### Formation energy, density and mean nearest-neighbour distance for crystals that contain niobium

The table below lists the formation energy, density and mean nearest-neighbour distance of 11 crystals that contain niobium, calculated with OFR2 in VASP 6.6.1.

```
crystal,structure,formation energy (eV/atom),density (g/cm³),mean nearest-neighbour distance (Å)
Nb6AlSb,Pm-3,-0.26,8.3,2.64
NbMo2,cubic Laves,0.10,9.3,2.77
Ta5Nb,R-3m,0.12,15.1,2.82
Ti3NbAl12,Im-3m,-0.37,3.8,2.78
Sr2NbAlO6,Fm-3m,-3.13,5.5,2.08
Nb3Sn,Pm-3n,-0.21,9.0,2.71
Nb2Al3Pt,P6_3/mmc,-0.71,8.3,2.61
ZrNb2WN4,P3m1,-1.20,10.0,2.18
Hf2NbN,Cmmm,-0.90,12.0,2.19
Hf2TiNbN2,Amm2,-1.34,10.4,2.12
CsNbO3,P4mm,-2.57,5.2,2.11
```

On the whole, the mean nearest-neighbour distance follows the formation energy, with a higher formation energy usually accompanied by a larger mean nearest-neighbour distance. One case against the tendency: Nb3Sn, with a higher formation energy than Ti3NbAl12 (-0.21 eV/atom against -0.37 eV/atom), has a mean nearest-neighbour distance of 2.71 Å, which is smaller than the 2.78 Å of Ti3NbAl12. The formation energy ranges from -3.13 eV/atom for Sr2NbAlO6 to 0.12 eV/atom for Ta5Nb.